## Change in volume per atom and distance to the site's neighbours of point defects in crystals that contain silver

The table lists change in volume per atom and distance to the site's neighbours for 11 point defects in crystals that contain silver. All values were calculated with PET-MAD-S 1.6 in UPET 0.3.1.

```
crystal	crystal structure	defect	change in volume (%)	mean distance to neighbours (Å)
InAgO2	P6_3/mmc	Sn-doped, cell of 32 atoms	0.234	2.10
LiTa2AgO6	R3	Cd-doped, cell of 40 atoms	-0.153	2.23
InAgSe2	I-42d	Si-doped, cell of 40 atoms	-1.486	2.32
Al2AgPd	Heusler	12.5% Si	-0.110	2.70
Al3Cu3AgPt5	P2/m	10% Au	0.793	2.75
BaYAgTe3	Cmcm	As-doped, cell of 36 atoms	-0.647	2.76
In4CuAg	I422	Ni-doped, cell of 24 atoms	-0.823	2.81
AgAu3	I4/mmm	Li-doped, cell of 32 atoms	-0.819	2.88
Ba2Ag2CS	P-6m2	As-doped, cell of 24 atoms	3.374	2.91
Ag3Sb	Pmmn	12.5% Si, +1% biaxial strain in the (010) plane	-0.839	2.93
Mg2Ag	I4/mmm	Sn-doped, cell of 27 atoms	0.903	3.19
```

At 3.374 %, the change in volume per atom of As-doped Ba2Ag2CS is the largest in the table. The smallest is that of Si-doped InAgSe2, at -1.486 %. No clear relation between the distance to the site's neighbours and the change in volume per atom is seen in this table. For As-doped Ba2Ag2CS and Ag3Sb with 12.5% Si, the distance to the site's neighbours is nearly identical (2.91 Å, 2.93 Å), while the change in volume per atom is clearly different (3.374 %, -0.839 %).